Band gap and volume per atom of crystals that contain zinc

The values in the table were obtained from PBE+D3(BJ) calculations in Quantum ESPRESSO 7.5 and cover the band gap and volume per atom of 12 crystals that contain zinc.

| crystal | band gap (eV) | volume per atom (Å³) |
|---|---|---|
| ZnCd2I6 (P-3m1) | 1.755 | 34.2 |
| Zn2BiBr (R3m) | 0.000 | 30.3 |
| Zn2SbBr (R3m) | 0.000 | 28.5 |
| Zn2AsBr (R3m) | 0.000 | 24.8 |
| MgZnSe2 (Pmc2_1) | 1.954 | 24.2 |
| ZnGa2Se4 (I-4) | 1.498 | 23.7 |
| Zn2PBr (R3m) | 0.000 | 23.1 |
| ZnSe (wurtzite) | 1.321 | 22.7 |
| MgZnCdS3 (P3m1) | 1.776 | 22.2 |
| CaZn2As2 (P-3m1) | 0.513 | 20.3 |
| ZnAl2S4 (R3m) | 0.201 | 19.1 |
| ZnGeN2 (P-6m2) | 0.000 | 12.9 |

The band gap did not follow the volume per atom in any clear way across these crystals. The 4 crystals that contain bromine had a mean band gap of 0.000 eV, against 1.127 eV for the remaining crystals.

Band gaps calculated with PBE+D3(BJ) are usually smaller than measured ones.